Using SevenNet 0.13.0, the formation energy and volume per atom were calculated at the SevenNet-l3i5 level for 9 crystals that contain lutetium, and the values are summarised in the following table. Mean atomic masses were computed from the chemical formulae and do not depend on the calculations.

| crystal | structure | formation energy (eV/atom) | mean atomic mass (u) | volume per atom (Å³) |
|---|---|---|---|---|
| LuTiB2O6 | R-3 | -2.8677 | 34.05 | 10.5 |
| La2LuYO6 | Cm | -3.4581 | 63.77 | 15.2 |
| Ba2LuAg3O6 | P4/mmm | -1.5614 | 72.44 | 17.4 |
| LuZrAuPt3 | Cm | -1.0259 | 174.73 | 18.5 |
| LuYIr6BC3 | P-6m2 | -0.0771 | 122.00 | 13.2 |
| LuNi5 | P6/mmm | -0.3621 | 78.07 | 13.2 |
| Lu2O3 | Ia-3 | -3.7039 | 79.59 | 13.9 |
| LuYIr6B2C2 | P-6m2 | -0.2871 | 121.90 | 13.3 |
| LuScF6 | P2/m | -4.0202 | 41.74 | 13.2 |

A higher formation energy is, on the whole, accompanied by a higher mean atomic mass. The comparison of LuTiB2O6 with Lu2O3 runs counter to this trend. Although LuTiB2O6 has the higher formation energy of the two (-2.8677 eV/atom against -3.7039 eV/atom), its mean atomic mass is lower (34.05 u against 79.59 u).